## Table of calculated band gaps: crystals that contain gallium

The table collects the calculated band gaps of 18 crystals that contain gallium, obtained with LDA as implemented in GPAW. The crystal structures had previously been relaxed with rev-vdW-DF2. No calculation is required for the mean atomic mass, which is determined by the formula.

```
crystal     structure  band gap (eV)  mean atomic mass (u)
MnGa2GeTe5       P3m1           0.00                 100.6
GaInAsCl          R3m           0.88                  73.7
GaAsP2Te6        P2_1           0.17                  97.2
GaB2PN2            Cm           0.97                  25.1
Ga2NCl          P-6m2           0.24                  47.2
GaAsP2Se6        P2_1           0.54                  68.0
Ga2FeS4         P-3m1           0.00                  46.2
GaTe        rock salt           0.00                  98.7
AlGaBN3          P3m1           1.67                  24.9
GaSb             Pa-3           0.00                  95.7
GaN          P6_3/mmc           1.40                  41.9
AlGa2B3N6          R3           2.14                  23.6
GaInTeSe2          Cm           0.00                  94.0
GaInSe2        I4/mcm           0.00                  85.6
GaGe2SbS5        P3m1           0.24                  55.2
GaB5P3N3        P-6m2           0.55                  21.6
GaTe            P-6m2           0.21                  98.7
Ga2AsBr         P-6m2           0.22                  73.6
```

The crystals GaAsP2Se6 and GaB5P3N3 have nearly the same band gap (0.54 eV and 0.55 eV) but clearly different mean atomic masses (68.0 u and 21.6 u). In most cases, the mean atomic mass is lower where the band gap is larger. An exception to this tendency is provided by GaInAsCl and Ga2FeS4: GaInAsCl has the larger band gap of the two (0.88 eV against 0.00 eV), yet its mean atomic mass (73.7 u) is higher than that of Ga2FeS4 (46.2 u). The 4 crystals that contain boron have a mean band gap of 1.33 eV, compared with 0.28 eV for the remaining crystals.